Below are 17 crystals of space group R3m that contain phosphorus. For each, Young's modulus, lattice parameter a and elastic constant C44 were computed with MACE-MPA-0+D3(BJ) in MACE.

```
crystal      Young's modulus (GPa)  a (Å)  C44 (GPa)
MnZnPCl                         41  3.952        8.4
Ga4InAs2P3                      91  3.971       30.2
Al2GaIn4P7                      92  4.042       29.8
Ga5AsP4                        104  3.884       35.8
Al4SbAsP2                       91  3.973       31.8
Ga2AsP                         104  3.931       36.6
Ga4InP5                         99  3.918       33.0
In5SbAs2P2                      54  4.321       16.7
Al2AsP                         101  3.919       34.0
Al3In2As3P2                     80  4.057       25.1
Al4GaSb4P                       70  4.226       23.9
In2AsP                          63  4.255       20.1
BaYbPCl                         54  4.437       33.4
Al2SbP                          79  4.040       27.9
Al3Ga2As3P2                    100  3.944       34.1
CaMgPI                          57  4.107       14.5
Ga3BP4                         111  3.682       39.1
```

- Where the Young's modulus is higher, the lattice parameter a is mostly smaller.
- Exceptions exist. Take Al3In2As3P2: its Young's modulus, 80 GPa, is higher than that of MnZnPCl, 41 GPa. Yet its lattice parameter a, 4.057 Å, is larger than that of MnZnPCl, 3.952 Å.
- Replacing one element by the next in its group gives Al2AsP 3.919 Å, Ga2AsP 3.931 Å, In2AsP 4.255 Å. The lattice parameter a increases each time.